## Outward shift of the neighbours and defect formation energy for a set of point defects in crystals that contain magnesium

The table below lists the outward shift of the neighbours and defect formation energy of 12 point defects in crystals that contain magnesium, all calculated at the MACE-MPA-0 level with MACE 0.3.16.

| crystal | crystal structure | defect | mean outward shift of neighbours (Å) | defect formation energy (eV) |
|---|---|---|---|---|
| MgZn3O4 | Pm | Zn vacancy (site 2 of 3), cell of 31 atoms | 0.210 | 4.3 |
| MgZn4O5 | R3m | Zn vacancy (site 2 of 4), cell of 29 atoms | 0.191 | 4.9 |
| Mg5Zn2O7 | C2/m | O vacancy (next to 5 Mg and 1 Zn), cell of 55 atoms | 0.000 | 6.5 |
| MgCO3 | R-3c | O vacancy, cell of 29 atoms | -0.079 | 5.9 |
| MgAl2 | P-3m1 | Al vacancy, cell of 26 atoms | -0.007 | 0.7 |
| RbMgBO3 | P6_3/mmc | Rb vacancy, cell of 35 atoms | -0.078 | 2.2 |
| MgZn4CdO6 | Pmm2 | O vacancy (next to 1 Mg and 3 Zn), cell of 23 atoms | -0.112 | 4.8 |
| Mg2SeS | F-43m | S vacancy, cell of 31 atoms | -0.113 | 4.6 |
| Mg2Zn3S5 | R3m | S vacancy (site 1 of 5), cell of 29 atoms | -0.204 | 3.9 |
| Mg2Al3GaO8 | Cm | O vacancy (site 8 of 8), cell of 27 atoms | -0.190 | 5.8 |
| MgPbC2N4 | C2/m | Mg vacancy, cell of 31 atoms | 0.349 | 4.4 |
| Li3Mg3Hg2 | P-6m2 | Mg-on-Li antisite, cell of 24 atoms | 0.032 | 0.2 |

As far as these crystals are concerned, the outward shift of the neighbours and the defect formation energy seem to vary independently. If one separates the 7 crystals that contain oxygen from the others, the mean defect formation energy is 4.9 eV in the first group and 2.8 eV in the second.

In what follows the defects carry no charge, and the pure elements serve as the reference for atoms added or removed.